Distance to the site's neighbours and change in volume per atom in a set of point defects in crystals that contain calcium

We calculated the distance to the site's neighbours and change in volume per atom of 12 point defects in crystals that contain calcium with MACE-MPA-0, using MACE, and the results are collected in the table.

| crystal | crystal structure | defect | mean distance to neighbours (Å) | change in volume (%) |
|---|---|---|---|---|
| Ca2TeSe | R3m | 14.3% Br | 3.1486 | 1.3 |
| SrCa3F8 | Pm-3m | 6.25% O | 2.6799 | 0.3 |
| CaO | rock salt | 3.7% Ge | 2.6671 | 3.5 |
| Ca3InO | Pm-3m | 4.17% Na | 2.6074 | −0.2 |
| CaAl2Si2 | P-3m1 | 8.33% Ga | 2.5295 | 0.0 |
| BaSrCa2Sb2O | I4mm | N-doped, cell of 35 atoms | 2.4657 | 0.0 |
| CaSi2 | R-3m | 6.25% Al | 2.4151 | 1.2 |
| CaF2 | I4/mmm | Sc-doped, +1% biaxial strain in the (001) plane, cell of 24 atoms | 2.3007 | −0.8 |
| CaGe2O5 | Pbam | P-doped, cell of 32 atoms | 2.2182 | 5.3 |
| CaZn3O4 | Amm2 | 25% N | 2.0726 | 2.5 |
| CaTiO3 | Pnma | Ta-doped, cell of 40 atoms | 1.9950 | 1.3 |
| CaBi2O4 | Imma | Si-doped, cell of 28 atoms | 1.6939 | −4.7 |

Knowing the change in volume per atom of a crystal in this table tells us little about its distance to the site's neighbours.